With PBE in VASP, the formation energy and volume per atom were calculated for 15 crystals that contain dysprosium, and the table collects the results. The mean atomic mass comes from the formula, not from the calculations.

```
crystal               formation energy (eV/atom)  mean atomic mass (u)  volume per atom (Å³)
Dy2V2Mn3Al12 (R-3m)                        -0.35                 48.18                  16.0
Dy2Ni3B6 (Cmmm)                            -0.57                 51.45                  10.5
Dy2Fe11Co6C3 (R-3m)                        -0.09                 60.41                  11.9
DyFe4Si2 (Pmn2_1)                          -0.47                 63.15                  13.5
DyAl2Fe3 (P6/mmm)                          -0.27                 64.00                  15.5
DyMn6GaGe5 (P-6m2)                         -0.29                 71.15                  14.6
DyFe6Ge6 (Cmcm)                            -0.28                 71.80                  14.2
Dy2Mn14In3 (R-3)                            0.21                 75.72                  16.1
DyFe4Ge2 (P4_2/mnm)                        -0.30                 75.88                  14.2
DyMnSi (Pnma)                              -0.54                 81.84                  18.4
Dy6Mg4Ni12Pd (Im-3m)                       -0.41                 81.87                  16.6
Dy2Co3Si3Sn2 (Ibam)                        -0.50                 82.35                  16.9
Dy4Ga16Co3 (P4/mmm)                        -0.51                 84.45                  17.5
Dy2In16Co7 (Cmmm)                          -0.05                102.99                  20.4
Dy2NiAs2 (P6_3/mmc)                        -1.24                106.71                  20.7
```

The formation energy ranges from -1.24 eV/atom for Dy2NiAs2 to 0.21 eV/atom for Dy2Mn14In3. The volume per atom does not follow the formation energy in any clear way here. The mean formation energy is -0.74 eV/atom for the 3 crystals that contain nickel and -0.29 eV/atom for all others. Densities calculated with PBE are usually slightly too low, since the volumes are slightly larger than measured.